Crystals of space group P-4m2: calculated volume per atom and elastic constant C33

We calculated the volume per atom and elastic constant C33 of 6 crystals of space group P-4m2 with rVV10, using the unnamed code, and the results are collected in the table.

```
crystal  volume per atom (Å³)  C33 (GPa)
AlInP2                  23.63        102
CdCoSe2                 24.25         25
CoCuSe2                 19.65         39
ZnCoSe2                 21.68         31
AlBP2                   16.20        226
GaAlP2                  21.04        123
```

If we compare the volume per atom with the elastic constant C33, the one generally rises as the other falls, though not in every case. One exception is AlInP2 compared with CoCuSe2. Although the volume per atom of AlInP2 is larger, at 23.63 Å³ against 19.65 Å³, its elastic constant C33 of 102 GPa is higher than the 39 GPa of CoCuSe2. The largest volume per atom in the table belongs to CdCoSe2, at 24.25 Å³, and the smallest to AlBP2, at 16.20 Å³.